The table below lists 12 crystals of three elements with their Debye temperature, refractive index, effective hole mass and static permittivity. All values were calculated with PBEsol in VASP 6.6.1.

\begin{tabular}{lrrrr}
\hline
crystal & elastic Debye temperature (K) & long-wavelength refractive index & hole mass (mₑ) & static relative permittivity \\
\hline
Sr2CaTe3 (P-3m1) & 220.9 & 2.5 & 0.317 & 12 \\
MgCN2 (R-3m) & 492.1 & 1.8 & 1.173 & 8 \\
MgZn3Se4 (P-43m) & 261.0 & 2.6 & 0.274 & 9 \\
LiMgP (half-Heusler) & 595.0 & 2.6 & 0.380 & 11 \\
RbLaS2 (R-3m) & 255.8 & 2.2 & 0.747 & 13 \\
SrCdF4 (P4/nmm) & 318.3 & 1.6 & 2.457 & 8 \\
AsP2N5 (Cm) & 702.5 & 2.4 & 1.127 & 11 \\
AlGa3H12 (R-3m) & 529.1 & 2.4 & 0.431 & 17 \\
HfCoBi (half-Heusler) & 292.3 & 4.4 & 0.392 & 28 \\
Al3AsP2 (Cc) & 469.2 & 3.0 & 0.312 & 11 \\
YGaO3 (Pnma) & 557.0 & 2.1 & 1.131 & 20 \\
GaIn3S4 (Pm) & 245.4 & 3.2 & 0.406 & 18 \\
\hline
\end{tabular}

On the whole, a larger effective hole mass goes with a lower refractive index in this table. Expect some exceptions. An example that breaks the pattern: HfCoBi (effective hole mass 0.392 mₑ, refractive index 4.4) and MgZn3Se4 (effective hole mass 0.274 mₑ, refractive index 2.6). Although the effective hole mass of HfCoBi is larger, its refractive index is higher.